Fluorine-doped crystals that contain oxygen: change in volume per atom, maximum gap near the Fermi level and distance to the site's neighbours

The table lists change in volume per atom, maximum gap near the Fermi level and distance to the site's neighbours for 12 fluorine-doped crystals that contain oxygen. All values were calculated with PBEsol in VASP.

```json
[
  {"crystal": "ScZnInO4", "crystal structure": "R3m", "defect": "F-doped, cell of 28 atoms", "change in volume (%)": 2.0, "max. gap near the Fermi level (eV)": 1.7, "mean distance to neighbours (Å)": 2.2502},
  {"crystal": "Mg7ZnO8", "crystal structure": "P2/m", "defect": "F-doped, cell of 32 atoms", "change in volume (%)": 3.2, "max. gap near the Fermi level (eV)": 3.2, "mean distance to neighbours (Å)": 2.2230},
  {"crystal": "K3AuO", "crystal structure": "Pm-3m", "defect": "F-doped, cell of 35 atoms", "change in volume (%)": -0.1, "max. gap near the Fermi level (eV)": 0.5, "mean distance to neighbours (Å)": 2.6768},
  {"crystal": "ZrHfO4", "crystal structure": "Pc", "defect": "F-doped, cell of 24 atoms", "change in volume (%)": 0.7, "max. gap near the Fermi level (eV)": 3.8, "mean distance to neighbours (Å)": 2.1871},
  {"crystal": "La2O3", "crystal structure": "P-3m1", "defect": "F-doped, cell of 30 atoms", "change in volume (%)": 0.4, "max. gap near the Fermi level (eV)": 3.8, "mean distance to neighbours (Å)": 2.4725},
  {"crystal": "TiO2", "crystal structure": "P4_2/mnm", "defect": "F-doped, cell of 24 atoms", "change in volume (%)": 1.1, "max. gap near the Fermi level (eV)": 2.1, "mean distance to neighbours (Å)": 2.1397},
  {"crystal": "ZrO2", "crystal structure": "P4_2/nmc", "defect": "F-doped, cell of 24 atoms", "change in volume (%)": 0.4, "max. gap near the Fermi level (eV)": 3.9, "mean distance to neighbours (Å)": 2.1675},
  {"crystal": "Al2O3", "crystal structure": "R-3c", "defect": "F-doped, cell of 40 atoms", "change in volume (%)": 2.5, "max. gap near the Fermi level (eV)": 5.5, "mean distance to neighbours (Å)": 2.0725},
  {"crystal": "Mg2SO", "crystal structure": "P4/mmm", "defect": "F-doped, +0.5% biaxial strain in the (001) plane, cell of 32 atoms", "change in volume (%)": -0.5, "max. gap near the Fermi level (eV)": 2.7, "mean distance to neighbours (Å)": 2.3215},
  {"crystal": "HfSnO4", "crystal structure": "Cmmm", "defect": "F-doped, cell of 24 atoms", "change in volume (%)": 2.2, "max. gap near the Fermi level (eV)": 2.0, "mean distance to neighbours (Å)": 2.2501},
  {"crystal": "W3MoO12", "crystal structure": "Amm2", "defect": "F-doped, cell of 32 atoms", "change in volume (%)": -0.2, "max. gap near the Fermi level (eV)": 0.4, "mean distance to neighbours (Å)": 2.0079},
  {"crystal": "MgZnO2", "crystal structure": "P3m1", "defect": "F-doped, cell of 36 atoms", "change in volume (%)": 1.8, "max. gap near the Fermi level (eV)": 1.0, "mean distance to neighbours (Å)": 2.1778}
]
```

No crystal in the table exceeds F-doped K3AuO in distance to the site's neighbours, at 2.6768 Å. None falls below F-doped W3MoO12, at 2.0079 Å. In this table the distance to the site's neighbours neither rises nor falls with the change in volume per atom in any clear way.